**C-axis product of resistivity and mean free path, mean nearest-neighbour distance, Drude plasma energy and formation energy in crystals of space group P4mm**

This table covers 7 crystals of space group P4mm. It shows c-axis product of resistivity and mean free path, mean nearest-neighbour distance, Drude plasma energy and formation energy. Each value is a PBE result from VASP 6.6.1.

| crystal | c-axis product of resistivity and mean free path (×10⁻¹⁶ Ω m²) | mean nearest-neighbour distance (Å) | Drude plasma energy (eV) | formation energy (eV/atom) |
|---|---|---|---|---|
| Al3NiIrRu | 26.06 | 2.5535 | 4.500 | −0.7860 |
| Al3NiPtRu | 31.59 | 2.5648 | 5.168 | −0.7937 |
| TiAlCoIr | 14.68 | 2.5739 | 3.128 | −0.7307 |
| AlCoAgPt | 15.13 | 2.5763 | 4.704 | −0.1568 |
| CoNiCuPt | 10.53 | 2.5450 | 5.590 | 0.0149 |
| Al2Ni2PtRu | 14.26 | 2.5242 | 4.001 | −0.4235 |
| Al3CoNiRu | 26.82 | 2.5183 | 3.965 | −0.6467 |

At the top of the range is CoNiCuPt, with the highest formation energy: 0.0149 eV/atom. At the bottom is Al3NiPtRu, with −0.7937 eV/atom. As a rule, a larger c-axis product of resistivity and mean free path goes with a lower formation energy. Some crystals may not follow it. AlCoAgPt goes against this. Its c-axis product of resistivity and mean free path is larger than that of TiAlCoIr, 15.13 ×10⁻¹⁶ Ω m² against 14.68 ×10⁻¹⁶ Ω m². Yet its formation energy is higher: −0.1568 eV/atom against −0.7307 eV/atom.